# Volume per atom, minimum optical phonon frequency and maximum zone-centre phonon frequency without LO shift of crystals of space group P4/mmm

For 15 crystals of space group P4/mmm, this entry gives volume per atom, minimum optical phonon frequency and maximum zone-centre phonon frequency without LO shift as obtained from SevenNet-l3i5 calculations in SevenNet.

| crystal | volume per atom (Å³) | min. optical phonon at Γ (cm⁻¹) | max. phonon at Γ, no LO shift (cm⁻¹) |
|---|---|---|---|
| YTiAl2O6 | 9.8 | −322.8 | 834 |
| LiScCu2O4 | 10.4 | −76.9 | 673 |
| Zn3BN3 | 10.7 | −41.3 | 1612 |
| BaAl2SnO6 | 11.2 | −216.1 | 826 |
| SrHfTi2O6 | 11.6 | −235.8 | 881 |
| Ni9PdPt2 | 12.2 | 73.0 | 237 |
| NiRu | 12.3 | 135.7 | 233 |
| Ca2ZnCdO4 | 13.1 | −180.0 | 417 |
| CoPt | 13.6 | 133.2 | 223 |
| CuAgF2 | 14.2 | −170.6 | 260 |
| Ba3HfNb2O9 | 14.5 | 64.1 | 622 |
| BaSr2Zr3O9 | 15.0 | −71.2 | 752 |
| ZnCd2Pt | 18.3 | 80.3 | 190 |
| Ca2ZnCdS4 | 21.4 | −137.9 | 290 |
| Ca2ZnCdSe4 | 24.4 | −124.2 | 216 |

Of the crystals listed, Zn3BN3 has the highest maximum zone-centre phonon frequency without LO shift, 1612 cm⁻¹, and ZnCd2Pt the lowest, 190 cm⁻¹. A higher maximum zone-centre phonon frequency without LO shift goes, on the whole, with a smaller volume per atom. Against the trend, BaSr2Zr3O9 combines a higher maximum zone-centre phonon frequency without LO shift than Ni9PdPt2 (752 cm⁻¹ versus 237 cm⁻¹) with a larger volume per atom (15.0 Å³ versus 12.2 Å³). Also at odds with the tendency is Ba3HfNb2O9 relative to NiRu. Its maximum zone-centre phonon frequency without LO shift (622 cm⁻¹) is higher than that of NiRu (233 cm⁻¹), and still its volume per atom (14.5 Å³) is larger than the value for NiRu (12.3 Å³). By convention, imaginary phonon frequencies are listed in the table as negative numbers. Any such value indicates that the structure is unstable in this form.